## A table of shear modulus, Poisson's ratio and volume per atom for crystals of space group Cmmm

In the table that follows, each of 6 crystals of space group Cmmm is listed with its shear modulus, Poisson's ratio and volume per atom, as calculated in CP2K 2026.2 with LDA.

| crystal | shear modulus (GPa) | Poisson's ratio | volume per atom (Å³) |
|---|---|---|---|
| SnPb3Te4 | 32.1 | 0.23 | 31.7 |
| SnPb3Se4 | 34.3 | 0.26 | 26.7 |
| SnPb3S4 | 36.6 | 0.26 | 24.1 |
| ZrGeO4 | 111.6 | 0.29 | 10.8 |
| LaNi2Cu3 | 57.7 | 0.32 | 14.1 |
| Te | 9.1 | 0.43 | 31.4 |

- If we order the crystals by shear modulus, the volume per atom mostly decreases along the list, so a higher shear modulus tends to come with a smaller volume per atom.
- One exception is SnPb3Te4 compared with Te. Its shear modulus of 32.1 GPa exceeds the 9.1 GPa of Te, while its volume per atom of 31.7 Å³ is larger than the 31.4 Å³ of Te.
- The shear modulus decreases steadily through the series SnPb3S4 36.6 GPa, SnPb3Se4 34.3 GPa, SnPb3Te4 32.1 GPa, in which one element descends its group of the periodic table.